This table holds the ionisation energy, minimum direct gap, surface energy and electron affinity of 10 films that contain phosphorus. The numbers come from LDA calculations run in GPAW.

| crystal | crystal structure | film | ionisation energy (eV) | minimum direct gap (eV) | surface energy (J/m²) | electron affinity (eV) |
|---|---|---|---|---|---|---|
| K3P(0001) | P6_3/mmc | 9.7 Å | 2.286 | 0.485 | 0.3 | 1.991 |
| B2PN(11-20) | R3m | 5.8 Å | 5.513 | 1.058 | 0.4 | 4.471 |
| In3As2P(010) | Imm2 | 6.3 Å | 5.199 | 0.958 | 0.7 | 4.829 |
| Ga2AsP(11-20) | P3m1 | 7.8 Å | 5.556 | 1.730 | 0.8 | 4.090 |
| Al3AsP2(100) | Imm2 | 3.9 Å | 6.072 | 2.241 | 0.8 | 3.979 |
| GaIn2AsP2(010) | Imm2 | 18.3 Å | 5.096 | 0.806 | 0.9 | 4.290 |
| GaP(11-20) | wurtzite | 7.7 Å | 5.738 | 1.807 | 0.9 | 4.101 |
| Al2AsP(11-20) | P3m1 | 9.8 Å | 5.763 | 1.738 | 0.9 | 4.135 |
| B3PN2(100) | Imm2 | 8.3 Å | 6.162 | 1.758 | 1.3 | 4.642 |
| BP(11-20) | wurtzite | 6.3 Å | 5.809 | 1.365 | 2.0 | 4.577 |

The minimum direct gap is largest for Al3AsP2(100) (2.241 eV) and smallest for K3P(0001) (0.485 eV). Compare the ionisation energy and minimum direct gap columns. Mostly, where the ionisation energy is higher, the minimum direct gap is larger too. Take BP(11-20) and GaP(11-20). The ionisation energy of BP(11-20) is higher (5.809 eV vs. 5.738 eV), but its minimum direct gap is smaller (1.365 eV vs. 1.807 eV). This goes against the trend.